The change in volume per atom and distance to the site's neighbours of 10 point defects in crystals that contain antimony are listed in the table below. All values were calculated with LDA in VASP 6.6.1.

\begin{tabular}{lrrrr}
\hline
crystal & crystal structure & defect & change in volume (\%) & mean distance to neighbours (Å) \\
\hline
LaPd2Sb2 & P4/nmm & Ca-doped, cell of 30 atoms & -0.153 & 3.5285 \\
LaAuSb2 & P4/nmm & 25\% Y & -1.982 & 3.2528 \\
BaZrAg2Sb4 & P4mm & Hf-doped, cell of 32 atoms & -0.133 & 3.1665 \\
Sb & R-3m & 6.25\% As & -1.847 & 3.0173 \\
Al5GaSb6 & P3m1 & Sn-doped, cell of 36 atoms & 1.559 & 2.8369 \\
AlInSbAs & P3m1 & Te-doped, cell of 36 atoms & 0.203 & 2.7926 \\
AlGaBiSb & R3m & Se-doped, cell of 28 atoms & -0.434 & 2.6088 \\
Al4InSbAs4 & Imm2 & Zn-doped, cell of 30 atoms & -0.514 & 2.5175 \\
Pt5SiSb & P4/mmm & 5\% Ir & -0.183 & 2.4311 \\
Ag3SbS3 & R3c & Si-doped, cell of 28 atoms & -2.885 & 2.2505 \\
\hline
\end{tabular}

Values of the change in volume per atom range from -2.885 % for Si-doped Ag3SbS3 to 1.559 % for Sn-doped Al5GaSb6. When the crystals are compared by distance to the site's neighbours, no consistent pattern in the change in volume per atom emerges. A mean change in volume per atom of 0.203 % is obtained for the 4 crystals that contain aluminium, and one of -1.197 % for the rest.